**Density, density of states near the Fermi level, c-axis Drude plasma energy and c-axis product of resistivity and mean free path across crystals of two elements**

Below are 10 crystals of two elements. The density, density of states near the Fermi level, c-axis Drude plasma energy and c-axis product of resistivity and mean free path in the table come from r2SCAN calculations run in the unnamed code.

| crystal | structure | density (g/cm³) | DOS within 0.2 eV of the Fermi level (states/eV per atom) | c-axis Drude plasma energy (eV) | c-axis product of resistivity and mean free path (×10⁻¹⁶ Ω m²) |
|---|---|---|---|---|---|
| TiGa3 | I4/mmm | 6.91 | 0.3 | 4.5 | 15.23 |
| WB2 | R-3m | 12.46 | 0.3 | 8.0 | 6.52 |
| CuIr2 | I4/mcm | 18.23 | 1.2 | 6.0 | 5.88 |
| TiMo5 | P4/mmm | 9.33 | 0.5 | 5.9 | 10.50 |
| TaAu | P4/nmm | 17.91 | 1.0 | 3.0 | 18.24 |
| AuRu | WC type | 15.98 | 1.5 | 6.8 | 4.49 |
| TaAs | P-62m | 10.68 | 0.3 | 2.3 | 36.09 |
| Nb2W | I4/mmm | 11.89 | 1.0 | 6.6 | 7.66 |
| WSi | WC type | 11.86 | 0.3 | 4.5 | 13.90 |
| AlAg | I4_1/amd | 6.79 | 0.3 | 7.6 | 9.50 |

There is a tendency for the c-axis product of resistivity and mean free path to be smaller where the c-axis Drude plasma energy is higher. An exception to this is AlAg compared with CuIr2. Its c-axis Drude plasma energy is higher (7.6 eV against 6.0 eV), and still its c-axis product of resistivity and mean free path (9.50 ×10⁻¹⁶ Ω m²) is larger than that of CuIr2 (5.88 ×10⁻¹⁶ Ω m²). A further exception is WB2 compared with AuRu. Its c-axis Drude plasma energy is higher (8.0 eV vs. 6.8 eV), while its c-axis product of resistivity and mean free path is larger (6.52 ×10⁻¹⁶ Ω m² vs. 4.49 ×10⁻¹⁶ Ω m²). WB2 has the highest c-axis Drude plasma energy in the table at 8.0 eV, and TaAs the lowest c-axis Drude plasma energy at 2.3 eV.